**Crystals that contain gallium: band gap and effective electron mass**

The table lists the band gap and effective electron mass of 14 crystals that contain gallium, all calculated with PBE+D3 in SIESTA.

```
crystal,structure,band gap (eV),electron mass (mₑ)
Ga2SeS,P6_3mc,1.009,0.15
Ga2In3AsP4,R3m,0.410,0.05
Al2GaInSiO8,Cm,2.279,0.36
Li3AlGa2O6,C2/m,1.519,0.22
AlGaInP3,Cm,1.111,0.16
LiGaTe2,I-42d,1.666,0.23
La2AlGaO6,C2/m,3.859,0.66
Zn2GaAgO4,P2/m,0.597,0.35
Al2GaInO6,R3,2.757,0.30
Ga3In5Se5S3,Pm,0.463,0.09
AlGa2InO6,R3,2.347,0.23
AlGa4As5,I-4,0.661,0.04
Ga3AlN4,Pm,2.335,0.20
Ga7InSe4S4,Cm,0.936,0.14
```

In most pairs of crystals, the one with the larger band gap also has the larger effective electron mass. An exception appears between Ga3AlN4 (band gap 2.335 eV, effective electron mass 0.20 mₑ) and Zn2GaAgO4 (band gap 0.597 eV, effective electron mass 0.35 mₑ). The band gap is larger for Ga3AlN4, but its effective electron mass is smaller. Crystals that contain aluminium (8 in the table) reach a mean band gap of 2.108 eV, compared with 0.847 eV for the rest.